# Calculated electron affinity and ionisation energy for films that contain tin

Each row gives electron affinity and ionisation energy for one of 15 films that contain tin. The numbers were calculated with PBE+D3(BJ), using VASP. We did not relax the structures again here. They had already been relaxed with PBEsol.

\begin{tabular}{lrrrr}
\hline
crystal & crystal structure & film & electron affinity (eV) & ionisation energy (eV) \\
\hline
SnC(11-20) & wurtzite & 7.1 Å, H-capped & 2.174 & 4.78 \\
Ba2Sn(010) & Pnma & 11.1 Å & 2.232 & 2.44 \\
MgSnO3(0001) & R-3 & 9.4 Å & 3.045 & 6.12 \\
Li2SnN2(11-20) & P-3m1 & 8.1 Å & 3.600 & 4.27 \\
GeSn(110) & zinc blende & 8.6 Å, H-capped & 3.740 & 4.48 \\
SiGeSn(001) & C2/m & 10.6 Å, H-capped & 3.833 & 4.67 \\
GeSn2C(11-20) & R3m & 7.8 Å & 4.050 & 4.22 \\
MgSnN2(11-20) & R3m & 3.4 Å & 4.165 & 5.35 \\
ZnSnSbAs(11-20) & R3m & 10.6 Å & 4.428 & 4.80 \\
Sn2SeS3(110) & Imm2 & 5.2 Å & 4.578 & 5.67 \\
Cd2SnO4(010) & Pbam & 5.0 Å & 4.684 & 5.63 \\
SnO2(0001) & P3\_221 & 10.4 Å & 5.519 & 7.30 \\
Sn3N4(0001) & P6\_3/m & 5.2 Å & 5.545 & 5.59 \\
GeSnO4(001) & P2\_1/c & 9.8 Å & 6.632 & 7.50 \\
Sn3PbO8(010) & Cmmm & 10.3 Å & 6.843 & 7.17 \\
\hline
\end{tabular}

Where the electron affinity is larger, the ionisation energy is usually higher too. ZnSnSbAs(11-20) breaks the pattern when set beside MgSnO3(0001). Its electron affinity is larger (4.428 eV against 3.045 eV). Its ionisation energy, however, is lower (4.80 eV against 6.12 eV).

Of all entries, Sn3PbO8(010) has the largest electron affinity, 6.843 eV. SnC(11-20) has the smallest one, 2.174 eV. Averaged over the 5 crystals that contain oxygen, the electron affinity is 5.345 eV. For the rest it is 3.835 eV.